### Calculated change in volume per atom, maximum gap near the Fermi level, maximum atomic spin moment and distance to the site's neighbours of point defects in crystals that contain hafnium

This table summarizes change in volume per atom, maximum gap near the Fermi level, maximum atomic spin moment and distance to the site's neighbours of 10 point defects in crystals that contain hafnium, as computed at the PBEsol level with the unnamed plane-wave code.

| crystal | crystal structure | defect | change in volume (%) | max. gap near the Fermi level (eV) | max. spin moment of an atom (μB) | mean distance to neighbours (Å) |
|---|---|---|---|---|---|---|
| ZrHf2TiO8 | P-42m | La-doped, cell of 48 atoms | 2.89 | 3.323 | 0.1 | 2.414 |
| ZrHfTi2O8 | Cmm2 | Bi-doped, cell of 48 atoms | 1.39 | 1.379 | 0.1 | 2.191 |
| HfTiO4 | P2/c | 16.7% Bi | 3.75 | 1.325 | 0.1 | 2.180 |
| Mg2HfGeO6 | R3 | Bi-doped, cell of 40 atoms | 1.17 | 2.213 | 0.2 | 2.231 |
| Hf2TiO6 | C222 | 25% Ag | -10.46 | 2.186 | 0.2 | 1.938 |
| HfSiO4 | Cmmm | 6.25% P | 5.05 | 0.822 | 0.3 | 2.049 |
| HfO2 | P2_1/c | Cd-doped, cell of 24 atoms | 2.09 | 3.974 | 0.4 | 2.276 |
| ZrHf3O8 | Pmm2 | N-doped, cell of 24 atoms | 0.65 | 2.977 | 0.5 | 2.078 |
| Hf2SiGeO8 | I-4m2 | 12.5% N | 1.79 | 3.183 | 0.5 | 1.729 |
| Hf3N4 | I-43d | 16.7% Mn | 1.22 | 0.457 | 2.4 | 2.291 |

Among all entries, Cd-doped HfO2 has the largest maximum gap near the Fermi level at 3.974 eV, while Hf3N4 with 16.7% Mn has the smallest at 0.457 eV. In this set, maximum gap near the Fermi level and distance to the site's neighbours appear unrelated.